### Computed effective electron mass and density for selected crystals that contain gallium

In the table, 15 crystals that contain gallium appear with their effective electron mass and density. Each value was calculated with LDA in Quantum ESPRESSO 7.5.

```json
[
  {"crystal": "GaInN2", "structure": "R-3m", "electron mass (mₑ)": 0.3, "density (g/cm³)": 8.284},
  {"crystal": "La2AlGaO6", "structure": "R-3", "electron mass (mₑ)": 1.2, "density (g/cm³)": 7.129},
  {"crystal": "AlGaIn2O6", "structure": "Cm", "electron mass (mₑ)": 0.2, "density (g/cm³)": 6.455},
  {"crystal": "GaAlN2", "structure": "R-3m", "electron mass (mₑ)": 0.3, "density (g/cm³)": 5.982},
  {"crystal": "ScAlGa2N4", "structure": "Cmmm", "electron mass (mₑ)": 0.2, "density (g/cm³)": 5.939},
  {"crystal": "YScGaN3", "structure": "Imm2", "electron mass (mₑ)": 0.3, "density (g/cm³)": 5.916},
  {"crystal": "Al2GaInO6", "structure": "Cm", "electron mass (mₑ)": 0.3, "density (g/cm³)": 5.504},
  {"crystal": "YGaN2", "structure": "P3m1", "electron mass (mₑ)": 0.2, "density (g/cm³)": 5.451},
  {"crystal": "AlGaO3", "structure": "R3c", "electron mass (mₑ)": 0.4, "density (g/cm³)": 5.408},
  {"crystal": "GaBSbP", "structure": "P3m1", "electron mass (mₑ)": 0.4, "density (g/cm³)": 5.231},
  {"crystal": "Ga3As2P", "structure": "P3m1", "electron mass (mₑ)": 0.1, "density (g/cm³)": 5.089},
  {"crystal": "GaAlSb2", "structure": "P-4m2", "electron mass (mₑ)": 0.1, "density (g/cm³)": 5.029},
  {"crystal": "Sc2AlGaO6", "structure": "Cm", "electron mass (mₑ)": 0.6, "density (g/cm³)": 4.666},
  {"crystal": "GaInS2", "structure": "P-6m2", "electron mass (mₑ)": 0.1, "density (g/cm³)": 4.579},
  {"crystal": "Sc2AlGaO6", "structure": "P-6m2", "electron mass (mₑ)": 0.6, "density (g/cm³)": 4.529}
]
```

We found no clear connection between density and effective electron mass among these crystals. We split the table into the 5 crystals that contain nitrogen and the others. The mean density was 6.314 g/cm³ for the first group and 5.362 g/cm³ for the second.